### Crystals that contain lead compared by minimum optical phonon frequency, volume per atom and maximum zone-centre phonon frequency without LO shift

Below are 14 crystals that contain lead with their minimum optical phonon frequency, volume per atom and maximum zone-centre phonon frequency without LO shift. The values come from MACE-MPA-0 calculations in MACE.

```
crystal	min. optical phonon at Γ (cm⁻¹)	volume per atom (Å³)	max. phonon at Γ, no LO shift (cm⁻¹)
SnPbB2O6 (R-3)	78	12.55	1156.6
EuHfTiPbO6 (F-43m)	-153	13.29	797.3
SrZrOsPbO6 (I-4)	-45	13.70	735.8
Sr2TiPbO6 (Amm2)	56	14.48	691.2
Zr2SnPb3O9 (Pm)	-62	14.95	686.9
BaSnPb2O6 (P4/mmm)	-222	15.99	645.9
SiGe2PbO8 (C2)	73	16.76	983.3
Pb4Bi2O9 (P-3m1)	-159	17.10	583.6
Pb3SO2 (P-3m1)	-136	20.84	318.1
Zr4Hf3Pb (Pmm2)	43	23.14	125.6
GePb2C (Pmn2_1)	32	24.45	398.3
LiSnPb (P6_3/mmc)	-26	26.95	190.9
ZnHgPb6Se8 (P2/m)	-51	30.17	298.2
HgPbS2 (P3m1)	16	31.66	227.9
```

Where the volume per atom is larger, the maximum zone-centre phonon frequency without LO shift is mostly lower. SiGe2PbO8 and Sr2TiPbO6 go against this: SiGe2PbO8 has the larger volume per atom (16.76 Å³ against 14.48 Å³), yet its maximum zone-centre phonon frequency without LO shift is higher (983.3 cm⁻¹ against 691.2 cm⁻¹).

Crystals that contain oxygen (9 of them) have an average maximum zone-centre phonon frequency without LO shift of 733.2 cm⁻¹, and the others one of 248.2 cm⁻¹. SnPbB2O6 has the highest maximum zone-centre phonon frequency without LO shift in the table (1156.6 cm⁻¹) and Zr4Hf3Pb the lowest (125.6 cm⁻¹).

Any negative number among the tabulated phonon frequencies represents an imaginary frequency. Hence the structure is not stable in this arrangement.